Crystals of space group R3m: volume per atom, net spin moment per atom and formation energy

For 10 crystals of space group R3m, we calculate the volume per atom, net spin moment per atom and formation energy with PBE+U, running the calculations in VASP 6.6.1, and collect the results in the table below.

| crystal | volume per atom (Å³) | net moment per atom (μB) | formation energy (eV/atom) |
|---|---|---|---|
| Gd13Mg7Co4 | 26.2 | 4.10 | -0.106 |
| Ba2Gd3Al9 | 23.9 | 1.59 | -0.373 |
| Rb2Mn3PdO6 | 18.7 | 1.08 | -1.525 |
| Ba4MnOs2O12 | 14.9 | 0.16 | -2.395 |
| GdZn3Co8 | 13.4 | 0.36 | 0.018 |
| KCr11O17 | 12.9 | 1.14 | -2.181 |
| Cr3AsO7 | 12.7 | 0.82 | -1.948 |
| LiCo2OF3 | 11.3 | 0.00 | -2.246 |
| Fe2Co3AgO8 | 10.5 | 0.00 | -1.283 |
| LiFe3Co2O8 | 10.4 | 0.79 | -1.617 |

Split the table in two: 7 crystals contain oxygen and average a net spin moment per atom of 0.57 μB, and the remaining ones average 2.02 μB. Crystals with a larger net spin moment per atom mostly have a larger volume per atom as well.

With a net spin moment per atom of 0.82 μB, Cr3AsO7 outranks Ba4MnOs2O12 at 0.16 μB. Its volume per atom, however, comes out smaller: 12.7 Å³ for Cr3AsO7 against 14.9 Å³ for Ba4MnOs2O12. LiFe3Co2O8 and LiCo2OF3 break the pattern too. LiFe3Co2O8 has the larger net spin moment per atom, 0.79 μB against 0.00 μB, yet its volume per atom of 10.4 Å³ is smaller than the 11.3 Å³ of LiCo2OF3.